For each of 7 crystals of space group C222, the band gap, lattice parameter b, mean nearest-neighbour distance and lattice parameter c given in the table were obtained from revPBE calculations carried out with SIESTA.

```
crystal  band gap (eV)   b (Å)  mean nearest-neighbour distance (Å)   c (Å)
HfSi2O6          5.236   9.914                               1.6733  6.0287
Si2SnO6          3.095   9.587                               1.6748  5.9116
Ti2GeO6          3.597   9.794                               1.8002  6.2720
HfNb2O6          0.000  10.713                               1.9258  6.8999
CuPdSn8          0.000  11.954                               2.8534  6.5335
AgPdSn8          0.000  12.001                               2.8791  6.6182
AuPdSn8          0.000  11.935                               2.8807  6.6308
```

Of all entries, AgPdSn8 has the largest lattice parameter b and Si2SnO6 the smallest lattice parameter b, at 12.001 Å and 9.587 Å respectively. The data suggest a general tendency: where the mean nearest-neighbour distance is larger, the lattice parameter b is usually larger too. An exception is Si2SnO6. Its mean nearest-neighbour distance (1.6748 Å) is larger than that of HfSi2O6 (1.6733 Å), yet its lattice parameter b, 9.587 Å, is smaller than the 9.914 Å of HfSi2O6. Averaged over the 4 crystals that contain oxygen, the lattice parameter b is 10.002 Å. The remaining crystals average 11.963 Å. No steady trend in lattice parameter b is seen when one element is exchanged for the one below it in its group: CuPdSn8 11.954 Å, AgPdSn8 12.001 Å, AuPdSn8 11.935 Å.